### The densities of states near the Fermi level of crystals of space group Pmmm from calculation

For 15 crystals of space group Pmmm, the densities of states near the Fermi level were computed with FLEUR using PBE. The values are collected in the table below. For the structures themselves, a prior relaxation with PBEsol was used. Only the mean atomic mass is independent of the calculations. It is obtained from the formula of each crystal.

\begin{tabular}{lrr}
\hline
crystal & DOS within 0.2 eV of the Fermi level (states/eV per atom) & mean atomic mass (u) \\
\hline
Cr3AlB4 & 0.474 & 28.28 \\
Ti2NClF2 & 0.426 & 30.53 \\
Ti3Al5 & 0.577 & 34.81 \\
Ti2SiGe & 0.583 & 49.11 \\
Fe2CoNi5 & 0.622 & 58.01 \\
FeCo3 & 0.952 & 58.16 \\
Ti2CdSi & 0.902 & 59.06 \\
AlIn3P4 & 0.315 & 61.92 \\
TaNb3N4 & 0.421 & 64.46 \\
FeCoNiPd & 0.670 & 69.97 \\
Ni3Pd & 1.601 & 70.62 \\
V2GeSn & 0.833 & 73.31 \\
Zr2HfTaSi4 & 0.493 & 81.78 \\
Zn3Pt3Si2 & 0.304 & 104.69 \\
FeNiPt2 & 1.048 & 126.17 \\
\hline
\end{tabular}

No clear relation between density of states near the Fermi level and mean atomic mass emerges from this table. Averaged over the 4 crystals that contain nickel, the density of states near the Fermi level is 0.985 states/eV per atom, whereas the others average 0.571 states/eV per atom. No crystal in the table exceeds Ni3Pd in density of states near the Fermi level (1.601 states/eV per atom), and none falls below Zn3Pt3Si2 (0.304 states/eV per atom).